The table lists the work function, surface energy and density of states near the Fermi level of 8 films that contain silicon, calculated with PBE in GPAW 26.7.0 with local orbitals.

| crystal | crystal structure | film | work function (eV) | surface energy (J/m²) | DOS within 0.2 eV of the Fermi level (states/eV per atom) |
|---|---|---|---|---|---|
| WSiC2(10-10) | P6_3mc | 10.8 Å | 4.38 | 1.631 | 0.303 |
| RuSi(110) | CsCl type | 12.5 Å | 4.93 | 1.621 | 0.308 |
| MoSiC2(11-20) | P6_3mc | 4.7 Å | 4.72 | 1.813 | 0.334 |
| CoCuSi2(010) | Pmn2_1 | 10.4 Å | 4.55 | 1.806 | 0.416 |
| CoRuSi2(110) | P4/mmm | 8.2 Å | 4.76 | 1.233 | 0.421 |
| Si6Ge2SnC3(010) | Cm | 5.4 Å | 5.03 | 1.360 | 0.426 |
| SiGePb4(101) | P4/mmm | 8.3 Å | 3.59 | 0.361 | 0.576 |
| TiCoSi(001) | Pnma | 10.4 Å | 3.73 | 2.804 | 1.090 |

Of all crystals in the table, TiCoSi(001) has the highest surface energy, at 2.804 J/m². SiGePb4(101) has the lowest, at 0.361 J/m². No clear relation between the work function and the surface energy can be seen in this table.